# Poisson's ratio, maximum zone-centre phonon frequency without LO shift and transverse speed of sound of crystals that contain oxygen

We calculated the Poisson's ratio, maximum zone-centre phonon frequency without LO shift and transverse speed of sound of 9 crystals that contain oxygen with PET-OMAD-S in UPET. The results are collected in the table below. Only the mean atomic mass does not come from the calculations. It is computed from the formula.

```
crystal     structure  Poisson's ratio  max. phonon at Γ, no LO shift (cm⁻¹)  mean atomic mass (u)  transverse speed of sound (km/s)
V2AlGaO8          P-1            0.266                                 846.4                    27                             4.285
KO           P6_3/mmc            0.319                                 808.5                    28                             2.329
AlCuO2           R-3m            0.313                                 746.8                    31                             3.866
InPO4        I4_1/amd            0.317                                1028.6                    35                             3.449
LiRhO2           R-3m            0.325                                 504.8                    35                             2.759
Rb3VO8          I-42m            0.306                                 936.1                    36                             1.975
Sc3Ga3WO12         R3            0.355                                 852.2                    38                             2.815
RbBrO3            R3m            0.236                                 768.5                    43                             1.755
TaNb2WO8         Cmm2            0.322                                 800.7                    57                             3.533
```

Knowing the maximum zone-centre phonon frequency without LO shift of a crystal in this table does not tell us much about its Poisson's ratio. V2AlGaO8 and Sc3Ga3WO12 have nearly the same maximum zone-centre phonon frequency without LO shift (846.4 cm⁻¹ and 852.2 cm⁻¹), but clearly different Poisson's ratios (0.266 and 0.355).